**Bulk modulus, Young's modulus, effective hole mass and density of crystals of space group Pm that contain carbon**

This entry records bulk modulus, Young's modulus, effective hole mass and density for 6 crystals of space group Pm that contain carbon. None of the values are measured: each comes from a PBEsol calculation in the unnamed plane-wave code.

| crystal | bulk modulus (GPa) | Young's modulus (GPa) | hole mass (mₑ) | density (g/cm³) |
|---|---|---|---|---|
| Si3CN4 | 145 | 241.88 | 0.58 | 2.976 |
| ZrSi7C8 | 205 | 297.15 | 1.07 | 3.620 |
| Si7PbC8 | 202 | 370.76 | 0.61 | 4.651 |
| Si7SnC8 | 208 | 388.93 | 0.66 | 3.893 |
| Si7GeC8 | 218 | 424.69 | 0.69 | 3.603 |
| SiC3N4 | 261 | 472.98 | 0.70 | 3.360 |

In this table there is no clear relation between bulk modulus and density. Density runs from 2.976 g/cm³ for Si3CN4 up to 4.651 g/cm³ for Si7PbC8.